## The volume per atom and c-axis product of resistivity and mean free path of crystals of two elements

The table below lists the volume per atom and c-axis product of resistivity and mean free path of 13 crystals of two elements, all calculated with PBE+D3(BJ) in GPAW 26.7.0.

| crystal | structure | volume per atom (Å³) | c-axis product of resistivity and mean free path (×10⁻¹⁶ Ω m²) |
|---|---|---|---|
| NbSe2 | R-3m | 21.183 | 37.1 |
| LaI2 | I4/mmm | 34.886 | 335.5 |
| TaTe2 | R3m | 25.382 | 84.9 |
| NiS | P4/nmm | 15.570 | 25.7 |
| IrTe2 | CdI2 type | 23.483 | 17.7 |
| PtSe2 | CdI2 type | 19.734 | 30.0 |
| FeS | P4/nmm | 15.576 | 142.8 |
| TaSe2 | R3m | 21.139 | 108.2 |
| HfTe2 | CdI2 type | 28.425 | 78.2 |
| TaTe2 | R-3m | 25.642 | 35.6 |
| TiS2 | CdI2 type | 17.931 | 66.4 |
| NbSe2 | R3m | 20.855 | 60.4 |
| TaSe2 | R-3m | 21.398 | 41.4 |

The largest c-axis product of resistivity and mean free path in the table belongs to LaI2, at 335.5 ×10⁻¹⁶ Ω m², and the smallest to IrTe2, at 17.7 ×10⁻¹⁶ Ω m². The volume per atom and the c-axis product of resistivity and mean free path show no obvious connection across these crystals.